### Crystals that contain tellurium and their computed densities of states near the Fermi level

For 6 crystals that contain tellurium, the following table gives the densities of states near the Fermi level. These values come from calculations with r2SCAN-L, carried out in VASP. It should be kept in mind that the geometries come from a prior relaxation with r2SCAN. The column for mean atomic mass stands apart from the rest, because it is determined by the formula rather than obtained from the calculations.

\begin{tabular}{lrr}
\hline
crystal & mean atomic mass (u) & DOS within 0.2 eV of the Fermi level (states/eV per atom) \\
\hline
ScTe (NiAs type) & 86.3 & 0.79 \\
Ag3SbTe4 (C2/m) & 119.5 & 0.43 \\
Na3SbTe4 (Cmmm) & 87.6 & 0.34 \\
InAuTe2 (R3m) & 141.7 & 0.23 \\
Cu3SbTe4 (C2/m) & 102.8 & 0.41 \\
Li3SbTe4 (Cmmm) & 81.6 & 0.22 \\
\hline
\end{tabular}

Of all the crystals in the table, ScTe has the highest density of states near the Fermi level, at 0.79 states/eV per atom, whereas Li3SbTe4 has the lowest density of states near the Fermi level, at 0.22 states/eV per atom. The mean atomic mass does not appear to follow the density of states near the Fermi level in any clear way for these crystals.